Results for point defects in crystals that contain boron: density of states near the Fermi level, change in volume per atom and distance to the site's neighbours

We calculated the density of states near the Fermi level, change in volume per atom and distance to the site's neighbours of 10 point defects in crystals that contain boron with r2SCAN, running VASP, and the values are set out in the table below.

| crystal | crystal structure | defect | DOS within 0.4 eV of the Fermi level (states/eV per atom) | change in volume (%) | mean distance to neighbours (Å) |
|---|---|---|---|---|---|
| LaB12 | Fm-3m | 8.33% N | 0.098 | -2.925 | 1.739 |
| NbB2 | P6/mmm | Zr-doped, cell of 24 atoms | 0.311 | 1.300 | 2.470 |
| LaBC | I4mm | Ba-doped, cell of 24 atoms | 0.369 | 2.298 | 3.067 |
| HfB2 | P6/mmm | Ti-doped, cell of 24 atoms | 0.107 | -1.464 | 2.474 |
| MgTiB4 | P6/mmm | 25% C | 0.241 | -4.438 | 1.693 |
| BaIr2B2 | I4/mmm | C-doped, cell of 25 atoms | 0.276 | -0.902 | 2.116 |
| W2B | I4/mcm | Bi-doped, cell of 24 atoms | 0.477 | 2.548 | 2.864 |
| Mo5B6 | Cmmm | 10% V | 0.376 | -1.146 | 2.318 |
| Cr2AlB2 | Cmmm | 25% V | 0.660 | 2.246 | 2.190 |
| FeB4 | Pnnm | 12.5% C | 0.406 | -1.222 | 1.911 |

In most cases, a crystal with a larger distance to the site's neighbours than another also had a larger change in volume per atom. One exception was Ti-doped HfB2: its distance to the site's neighbours was larger than that of C-doped BaIr2B2 (2.474 Å against 2.116 Å), yet its change in volume per atom, -1.464 %, was smaller than the -0.902 % of C-doped BaIr2B2. Among the crystals of the table, Ba-doped LaBC had the largest distance to the site's neighbours, at 3.067 Å, and MgTiB4 with 25% C the smallest, at 1.693 Å.